**Crystals that contain sulfur: minimum direct gaps**

For 11 crystals that contain sulfur I ran LDA calculations in CP2K 2026.2. The table shows the resulting minimum direct gaps. All geometries had been relaxed with PBE+D3(BJ) before I ran these calculations. I didn't compute the mean atomic mass. It is simply worked out from the formula.

\begin{tabular}{lrr}
\hline
crystal & minimum direct gap (eV) & mean atomic mass (u) \\
\hline
AgSO3F (C2/m) & 2.337 & 34 \\
Al4TeSeS2 (P3m1) & 0.845 & 47 \\
Mo2SeS3 (P2/m) & 1.285 & 61 \\
TiSn2Se2S4 (P-3m1) & 0.203 & 63 \\
Ga8Se7S (P3m1) & 0.553 & 71 \\
InS (P-6m2) & 0.478 & 73 \\
Ga4TeSe2S (R3m) & 0.236 & 75 \\
Ga4TeSe2S (P3m1) & 0.176 & 75 \\
In2SeS (R3m) & 0.232 & 85 \\
GaIn3Se3S (P3m1) & 0.180 & 85 \\
In8Se5S3 (P3m1) & 0.193 & 88 \\
\hline
\end{tabular}

Of all the entries, AgSO3F comes out with the largest minimum direct gap (2.337 eV), while the smallest minimum direct gap belongs to Ga4TeSe2S (P3m1) (0.176 eV). Crystals with a higher mean atomic mass mostly have a smaller minimum direct gap, though not in every case. One case that doesn't fit is InS compared with TiSn2Se2S4. The mean atomic mass of InS is 73 u and that of TiSn2Se2S4 is 63 u, but the minimum direct gap of InS (0.478 eV) is larger than the 0.203 eV of TiSn2Se2S4. Another exception is In2SeS: its mean atomic mass is higher than that of Ga4TeSe2S (P3m1) (85 u against 75 u), yet its minimum direct gap is larger (0.232 eV against 0.176 eV).